# Point defects in crystals that contain nitrogen: defect formation energy, outward shift of the neighbours and maximum shift of a host atom

This screening covers 13 point defects in crystals that contain nitrogen. For each crystal, the defect formation energy, outward shift of the neighbours and maximum shift of a host atom were computed at the PET-MAD-S 1.6 level using UPET 0.3.1.

| crystal | crystal structure | defect | defect formation energy (eV) | mean outward shift of neighbours (Å) | max. shift of a host atom (Å) |
|---|---|---|---|---|---|
| TaWN2 | Pmm2 | N vacancy (next to 4 Ta and 2 W), cell of 31 atoms | 1.8 | 0.01 | 0.04 |
| ZrHfN2 | P4/mmm | N vacancy (next to 2 Hf and 4 Zr), cell of 31 atoms | 3.1 | 0.01 | 0.03 |
| ZrMoN2 | P-6m2 | N vacancy, cell of 35 atoms | 2.6 | 0.01 | 0.07 |
| InN | rock salt | N vacancy, cell of 31 atoms | 1.5 | 0.00 | 0.01 |
| Hf2CN | P-3m1 | C-on-N antisite, cell of 36 atoms | 2.2 | -0.01 | 0.03 |
| Hf4CN2 | Cmme | C-on-N antisite (site 2 of 2), cell of 28 atoms | 1.6 | -0.01 | 0.02 |
| TaNb2N3 | P-6m2 | N vacancy (next to 6 Nb), cell of 23 atoms | 3.4 | 0.00 | 0.02 |
| Hf4CN3 | Cmmm | C-on-N antisite (site 2 of 2), cell of 32 atoms | 1.3 | -0.02 | 0.03 |
| AlGaAsN | P3m1 | Ga vacancy (4-fold site), cell of 31 atoms | 0.9 | -0.28 | 0.33 |
| TiNbCN | C2/m | Ti-on-Nb antisite, cell of 32 atoms | -1.2 | -0.04 | 0.04 |
| Ti7NbN8 | C2/m | N vacancy (site 4 of 4), cell of 31 atoms | 1.9 | 0.02 | 0.04 |
| Nb2CN | Pmm2 | C-on-N antisite, cell of 32 atoms | 2.2 | 0.00 | 0.03 |
| Ga2AsN | P-4m2 | As vacancy, cell of 31 atoms | -0.1 | -0.29 | 0.50 |

Of all crystals listed, the N vacancy in TaNb2N3 has the highest defect formation energy (3.4 eV). The Ti-on-Nb antisite in TiNbCN has the lowest defect formation energy (-1.2 eV). There is a tendency for defect formation energy and outward shift of the neighbours to move in the same direction. Crystals with a higher defect formation energy mostly show a larger outward shift of the neighbours. Compare the N vacancy in TaNb2N3 with the N vacancy in Ti7NbN8. The defect formation energy is 3.4 eV for the N vacancy in TaNb2N3 and 1.9 eV for the N vacancy in Ti7NbN8. The outward shift of the neighbours, however, is 0.00 Å for the N vacancy in TaNb2N3 and 0.02 Å for the N vacancy in Ti7NbN8, so that of the N vacancy in TaNb2N3 is smaller. The defect energies refer to neutral defects. Atoms are taken from or given to the pure elements.